# Crystals of space group R-3c that contain oxygen compared by volume per atom and basal-plane lattice thermal conductivity at 300 K

Below are 10 crystals of space group R-3c that contain oxygen. The volume per atom and basal-plane lattice thermal conductivity at 300 K shown for them are PET-MAD-S 1.6 results from UPET. The mean atomic mass is the exception among the columns. It follows from the formula alone.

\begin{tabular}{lrrr}
\hline
crystal & volume per atom (Å³) & mean atomic mass (u) & basal-plane lattice thermal conductivity at 300 K (W/(m K)) \\
\hline
CaCO3 & 12.30 & 20.0 & 3.15 \\
CdCO3 & 11.49 & 34.5 & 4.36 \\
ZnCO3 & 9.34 & 25.1 & 4.60 \\
La2O3 & 17.53 & 65.2 & 6.61 \\
MgSiO3 & 10.48 & 20.1 & 9.05 \\
LaAlO3 & 10.80 & 42.8 & 10.15 \\
InBO3 & 10.49 & 34.7 & 15.23 \\
ScBO3 & 10.02 & 20.8 & 15.70 \\
Al2O3 & 8.51 & 20.4 & 29.71 \\
AlBO3 & 7.93 & 17.2 & 41.26 \\
\hline
\end{tabular}

La2O3 has the largest volume per atom here, 17.53 Å³. AlBO3 has the smallest, 7.93 Å³. Put the basal-plane lattice thermal conductivity at 300 K next to the volume per atom. Where the basal-plane lattice thermal conductivity at 300 K is higher, the volume per atom is mostly smaller.

Not every pair follows this. For LaAlO3, the basal-plane lattice thermal conductivity at 300 K is 10.15 W/(m K), above the 4.60 W/(m K) of ZnCO3. But the volume per atom of LaAlO3 is 10.80 Å³, which is larger than the 9.34 Å³ of ZnCO3. Group the crystals. The 3 that contain aluminium have a mean volume per atom of 9.08 Å³. The remaining ones have a mean of 11.66 Å³.